### Results for point defects in crystals that contain tantalum: change in volume per atom and distance to the site's neighbours

The change in volume per atom and distance to the site's neighbours in the following table are calculated values. They were obtained with PET-OMat-S in UPET 0.3.1 for 14 point defects in crystals that contain tantalum.

| crystal | crystal structure | defect | change in volume (%) | mean distance to neighbours (Å) |
|---|---|---|---|---|
| TaHg3 | Cu3Au type | 16.7% Pb | 4.80 | 3.11 |
| Ta3Nb3C2N | P3 | 25% S | 4.20 | 2.36 |
| Ta5NbC6 | P2/m | 8.33% P | 3.93 | 2.44 |
| Ta3Nb3Ga4 | Amm2 | 12.5% Sn | 2.27 | 2.78 |
| Ta3NbC2 | P2/m | 25% B | 1.15 | 2.24 |
| TaSi3Ge4 | P-43m | 16.7% Al | 0.85 | 2.52 |
| Ta3VO10 | Pm | 5% N | 0.61 | 2.02 |
| TiTa2Co9 | P4/mmm | 11.1% Ni | 0.30 | 2.54 |
| Ba2TaAlO6 | P4/mmm | Ge-doped, cell of 40 atoms | 0.23 | 2.00 |
| HfTa2C3 | P2/m | 12.5% Nb | 0.18 | 2.28 |
| ScTaC2 | R-3m | Nb-doped, cell of 28 atoms | 0.13 | 2.24 |
| LaTaO4 | P2_1/c | Mo-doped, cell of 24 atoms | −0.05 | 2.00 |
| Ta2VSi3C6 | P3m1 | 4.17% N | −0.34 | 1.96 |
| TaNb5N6 | P-6m2 | 6.67% Ti | −0.61 | 2.23 |

On the whole, the change in volume per atom rises with the distance to the site's neighbours: where the distance to the site's neighbours is larger, the change in volume per atom is mostly larger too. One exception is TiTa2Co9 with 11.1% Ni, whose distance to the site's neighbours of 2.54 Å is larger than the 2.36 Å of Ta3Nb3C2N with 25% S, whilst its change in volume per atom, 0.30 %, is smaller than 4.20 %. The largest distance to the site's neighbours in the table belongs to TaHg3 with 16.7% Pb and the smallest distance to the site's neighbours to Ta2VSi3C6 with 4.17% N.